Below you find the work function and density of states near the Fermi level of 10 films with (100) faces. None of these values were measured. They were calculated with r2SCAN in VASP. Before these calculations, the structures were relaxed. The method used for that step was PBEsol.

\begin{tabular}{lrrrr}
\hline
crystal & crystal structure & film & work function (eV) & DOS within 0.2 eV of the Fermi level (states/eV per atom) \\
\hline
NiPtSi2(100) & Pmn2\_1 & 5.2 Å & 4.8 & 0.4 \\
RhGe(100) & Pnma & 8.5 Å & 4.7 & 0.6 \\
Ru3AsP2(100) & – & 8 Å, As at the surface & 4.7 & 0.7 \\
InNi2AuPd2Sb2(100) & – & 7 Å, Au at the surface & 4.6 & 0.6 \\
NbSiAs(100) & P4/nmm & 8.7 Å & 4.6 & 0.4 \\
InNi2Bi(100) & Pmn2\_1 & 8.0 Å & 4.2 & 0.6 \\
Hf3Ge2(100) & P4/mbm & 3.5 Å & 4.0 & 1.3 \\
Zr4ZnPt(100) & C2/m & 10.9 Å & 3.9 & 1.1 \\
KNi2Se2(100) & I4/mmm & 7.7 Å & 3.9 & 1.0 \\
Nb3V(100) & Pmma & 6.4 Å & 3.7 & 1.6 \\
\hline
\end{tabular}

There is a tendency in the table. Crystals with a larger work function generally show a lower density of states near the Fermi level. It holds for most crystals, but not necessarily for all. Take RhGe(100) and NbSiAs(100) as a counterexample. Their work function values are 4.7 eV and 4.6 eV. Their density of states near the Fermi level values are 0.6 states/eV per atom and 0.4 states/eV per atom. So RhGe(100) has the larger work function, but its density of states near the Fermi level is higher.